The mean nearest-neighbour distance, band gap and density of 8 crystals that contain caesium were computed with GPAW, using PBEsol, and are shown in the following table. With PBEsol, calculated band gaps usually come out smaller than the measured values.

<table>
<tr><th>crystal</th><th>structure</th><th>mean nearest-neighbour distance (Å)</th><th>band gap (eV)</th><th>density (g/cm³)</th></tr>
<tr><td>Cs2PtS2</td><td>Immm</td><td>2.8123</td><td>1.1</td><td>6.2</td></tr>
<tr><td>CsRbPdBr5F</td><td>Imm2</td><td>2.6154</td><td>0.5</td><td>4.5</td></tr>
<tr><td>Cs2SiAs2</td><td>Ibam</td><td>2.8582</td><td>1.0</td><td>4.2</td></tr>
<tr><td>CsNbCl3</td><td>P6_3/mmc</td><td>2.7257</td><td>0.0</td><td>4.2</td></tr>
<tr><td>CsSnBr2Cl</td><td>P4/mmm</td><td>3.0560</td><td>0.2</td><td>4.0</td></tr>
<tr><td>Cs2NaLaBr2Cl4</td><td>I4/mmm</td><td>2.9719</td><td>4.6</td><td>3.5</td></tr>
<tr><td>Cs3GaCl6</td><td>Fm-3m</td><td>2.7623</td><td>3.7</td><td>3.3</td></tr>
<tr><td>CsKCa2P2</td><td>Pmmm</td><td>3.0599</td><td>0.0</td><td>2.5</td></tr>
</table>

In this table, the band gap and the mean nearest-neighbour distance show no clear relation.